**Calculated band gaps of crystals that contain selenium**

The band gaps of 14 crystals that contain selenium were calculated with HSE06@PBE in GPAW and are listed below. All structures were first relaxed with PBEsol. Unlike the other columns, the mean atomic mass is not a result of the calculations but of the formula.

| crystal | band gap (eV) | mean atomic mass (u) |
|---|---|---|
| Li4H4SeSO10 (P1) | 6.41 | 15.1 |
| Mg3Se2S (I-4m2) | 3.74 | 43.8 |
| Ca4Se3S (Pm-3m) | 3.15 | 53.7 |
| Na2CdSnSe4 (I-42m) | 2.22 | 74.1 |
| NaY3TeSeS3 (P-6) | 2.16 | 65.8 |
| CaSe3C (R-3c) | 1.90 | 57.8 |
| In2CdSe4 (P-42m) | 1.70 | 94.0 |
| ZnPbSeS (R3m) | 1.40 | 95.9 |
| NaAsSe2 (R-3m) | 1.30 | 64.0 |
| ZrSe2 (P4_2/nmc) | 1.16 | 83.1 |
| Mg3Te2Se (P-3m1) | 1.14 | 67.8 |
| MgHgSe2 (R3m) | 1.08 | 95.7 |
| CdPb5Se6 (C2/m) | 1.02 | 135.2 |
| Cd4Te2SeS (Pm) | 0.86 | 102.0 |

Crystals with a larger band gap mostly have a lower mean atomic mass. Counterexample: Na2CdSnSe4 and NaAsSe2. Band gap: 2.22 eV and 1.30 eV. Mean atomic mass: 74.1 u and 64.0 u. So Na2CdSnSe4 has the larger band gap and yet the higher mean atomic mass. Range of the band gap: from 0.86 eV for Cd4Te2SeS to 6.41 eV for Li4H4SeSO10.

It remains open from these calculations whether all of these crystals can be made. Some of them are known only on paper.